## Change in volume per atom and distance to the site's neighbours of niobium-doped crystals

This table covers 7 niobium-doped crystals. Its columns give the change in volume per atom and distance to the site's neighbours. The numbers come from PBE calculations run in Quantum ESPRESSO 7.5.

| crystal | crystal structure | defect | change in volume (%) | mean distance to neighbours (Å) |
|---|---|---|---|---|
| Hf2TiVO8 | Pm | Nb-doped, cell of 24 atoms | −0.2 | 1.947 |
| ZrTiO4 | Pmn2_1 | Nb-doped, cell of 24 atoms | 1.7 | 1.959 |
| MnO2 | P4_2nm | Nb-doped, cell of 36 atoms | 2.8 | 1.972 |
| ZrO2 | Ccce | Nb-doped, +1.5% biaxial strain in the (110) plane, cell of 24 atoms | −0.4 | 2.020 |
| MoSi2 | Fmmm | Nb-doped, +0.75% biaxial strain in the (110) plane, cell of 27 atoms | 0.4 | 2.650 |
| Al5CuWMo | P4/mmm | Nb-doped, cell of 32 atoms | 0.8 | 2.736 |
| Ti6Al16Ir7 | Fm-3m | Nb-doped, cell of 29 atoms | 0.0 | 3.073 |

The distance to the site's neighbours and the change in volume per atom do not follow each other in any clear way. Knowing one does not tell you the other in this table.